Values of Fermi velocity, volume per atom and lattice parameter c for crystals of the WC type

Calculations with PBEsol+SOC in VASP gave Fermi velocity, volume per atom and lattice parameter c for 6 crystals of the WC type. The table collects the results. The mean atomic mass is taken from the formula, not from the calculations.

```
crystal  mean Fermi velocity (×10⁵ m/s)  mean atomic mass (u)  volume per atom (Å³)   c (Å)
TiSe                               2.25                 63.42                16.539  3.3608
CuIr                               2.70                127.88                13.075  4.2831
VSe                                3.08                 64.96                15.012  3.2288
CuRu                               3.58                 82.31                12.600  4.3079
CuPt                               6.42                129.31                13.447  4.2768
WN                                 6.79                 98.92                10.047  2.8709
```

At 16.539 Å³, TiSe has the largest volume per atom in the table. At the other end stands WN, with 10.047 Å³. Crystals with a larger volume per atom mostly have a lower Fermi velocity. The rule has exceptions. One exception is VSe. Its volume per atom of 15.012 Å³ exceeds the 13.075 Å³ of CuIr. Its Fermi velocity, 3.08 ×10⁵ m/s, is nevertheless higher than the 2.70 ×10⁵ m/s of CuIr.